### Calculated mean nearest-neighbour distance, band gap and density for crystals of space group Cm

Here we report the mean nearest-neighbour distance, band gap and density for 16 crystals of space group Cm, all calculated with r2SCAN using VASP 6.6.1.

| crystal | mean nearest-neighbour distance (Å) | band gap (eV) | density (g/cm³) |
|---|---|---|---|
| LaY5Al2O12 | 1.9946 | 5.0 | 5.123 |
| Sc2Al3BN6 | 1.8104 | 3.3 | 3.418 |
| LaSc3Bi2O9 | 2.1571 | 2.7 | 6.724 |
| Ga4Te2SeS3 | 2.3689 | 2.3 | 4.401 |
| MgZn2CdTe4 | 2.6927 | 1.8 | 5.142 |
| Sc3AlIn3N7 | 2.2023 | 1.7 | 6.199 |
| Zn2Cd3HgS6 | 2.4224 | 1.4 | 5.076 |
| Al6GaAs6N | 2.2942 | 1.1 | 4.015 |
| In2B3P2N3 | 1.7601 | 0.9 | 5.171 |
| Al2In3Sb2P3 | 2.4908 | 0.9 | 4.541 |
| CdHgS2 | 2.5533 | 0.6 | 6.063 |
| AlGa2InPN3 | 2.0207 | 0.3 | 5.181 |
| Al4Sb3N | 2.2853 | 0.0 | 4.310 |
| Si8Ge3C5 | 1.9883 | 0.0 | 3.805 |
| ZrTiN2 | 2.1468 | 0.0 | 6.345 |
| Zr3Hf5S4 | 2.6254 | 0.0 | 9.099 |

In these data, the density does not follow the mean nearest-neighbour distance in any clear way. In2B3P2N3 shows the smallest mean nearest-neighbour distance (1.7601 Å), while MgZn2CdTe4 shows the largest (2.6927 Å).